In the table below are the maximum zone-centre phonon frequency without LO shift and elastic constant C33 of 10 crystals that contain niobium. These values were not taken from elsewhere but calculated by us with PET-OMat-S in UPET.

```
crystal,"max. phonon at Γ, no LO shift (cm⁻¹)",C33 (GPa)
NbAlC2 (P-6),654.37,405
NbVN2 (P6_3/mmc),650.31,755
Hf3NbFe8 (P3m1),326.12,232
TiNb3CN3 (P4/mmm),553.46,562
TaNbW2 (P4/mmm),231.70,335
HfTi3NbN5 (I4mm),601.77,476
TaNbCN (P4/mmm),555.74,632
Ti3NbN4 (P4/mmm),563.52,551
ZrHf4NbN6 (P3m1),533.36,377
MgNbPt2 (P4/mmm),297.75,226
```

The highest elastic constant C33 in the table belongs to NbVN2 (755 GPa), and the lowest to MgNbPt2 (226 GPa). As the elastic constant C33 becomes higher, the maximum zone-centre phonon frequency without LO shift generally becomes higher as well, though a few crystals may depart from this pattern.

Against this trend, TaNbCN combines a higher elastic constant C33 than NbAlC2 (632 GPa versus 405 GPa) with a maximum zone-centre phonon frequency without LO shift that is lower (555.74 cm⁻¹ versus 654.37 cm⁻¹). Another pair that departs from the tendency is TiNb3CN3 and HfTi3NbN5. Although the elastic constant C33 of TiNb3CN3 is higher, at 562 GPa compared with 476 GPa, its maximum zone-centre phonon frequency without LO shift is lower, with 553.46 cm⁻¹ against 601.77 cm⁻¹ for HfTi3NbN5. Taking the mean elastic constant C33 separately, we obtain 559 GPa for the 6 crystals that contain nitrogen and 300 GPa for all others.